Table of elastic constant C12, transverse speed of sound and Young's modulus for crystals of space group Pm-3m

Calculated values only: elastic constant C12, transverse speed of sound and Young's modulus of 10 crystals of space group Pm-3m, obtained with SevenNet 0.13.0 at the SevenNet-0 level.

| crystal | C12 (GPa) | transverse speed of sound (km/s) | Young's modulus (GPa) |
|---|---|---|---|
| Ga3AlN4 | 260.67 | 4.071 | 285.67 |
| Li3IrN | 5.76 | 1.705 | 48.56 |
| Mg3CdN | 52.66 | 2.380 | 58.77 |
| Ti3VC4 | 174.44 | 5.430 | 388.66 |
| Ca3GeN | 28.12 | 3.545 | 93.09 |
| Ca3SnS | 21.23 | 2.699 | 57.13 |
| Ca3GeS | 22.39 | 3.090 | 63.39 |
| Ca3SnO | 36.52 | 2.861 | 76.94 |
| HfTa3C4 | 169.01 | 3.143 | 359.55 |
| Ca3PbF8 | 45.19 | 2.605 | 79.99 |

- The transverse speed of sound ranges from 1.705 km/s for Li3IrN to 5.430 km/s for Ti3VC4.
- In general, Young's modulus and transverse speed of sound go up together here, with a few departures.
- Ca3PbF8 and Ca3GeS go against this: Ca3PbF8 has the higher Young's modulus (79.99 GPa against 63.39 GPa), yet its transverse speed of sound is lower, 2.605 km/s against 3.090 km/s.